## Density and lattice parameter a for crystals of space group R3m that contain phosphorus

For 15 crystals of space group R3m that contain phosphorus, I calculated the density and lattice parameter a with PET-MAD-S 1.6+D3(BJ), using UPET 0.3.1. The values are collected below. For clarity, the mean atomic mass is derived from the formula and is not a calculated result.

| crystal | density (g/cm³) | a (Å) | mean atomic mass (u) |
|---|---|---|---|
| AlBPN | 3.035 | 3.1472 | 20.7 |
| AlBP2 | 2.641 | 3.4903 | 24.9 |
| ZnGaPS | 4.185 | 3.8129 | 49.5 |
| GaAlP2 | 3.277 | 3.8447 | 39.7 |
| AlGa3TlP5 | 4.633 | 3.9126 | 59.5 |
| AgBiPCl | 6.881 | 3.9257 | 95.8 |
| Al2Ga5As5P2 | 4.576 | 3.9465 | 59.9 |
| Al4SbP3 | 3.015 | 3.9568 | 40.3 |
| SnPbP2 | 5.181 | 3.9968 | 97.0 |
| AlGaIn2P4 | 4.125 | 4.0004 | 56.3 |
| AlInP2 | 3.726 | 4.0023 | 50.9 |
| AlInAsP | 4.297 | 4.0644 | 61.9 |
| AlGaSbP | 4.295 | 4.0691 | 62.4 |
| In5AsP4 | 4.963 | 4.1798 | 77.3 |
| CdHgPCl | 5.763 | 4.2681 | 94.9 |

Crystals with a larger lattice parameter a tend to have a higher mean atomic mass as well, although the trend is not strict. An exception is AlInP2: its lattice parameter a (4.0023 Å) is larger than that of AgBiPCl (3.9257 Å), yet its mean atomic mass (50.9 u) is lower than that of AgBiPCl (95.8 u). The largest lattice parameter a in the table belongs to CdHgPCl (4.2681 Å), and the smallest to AlBPN (3.1472 Å).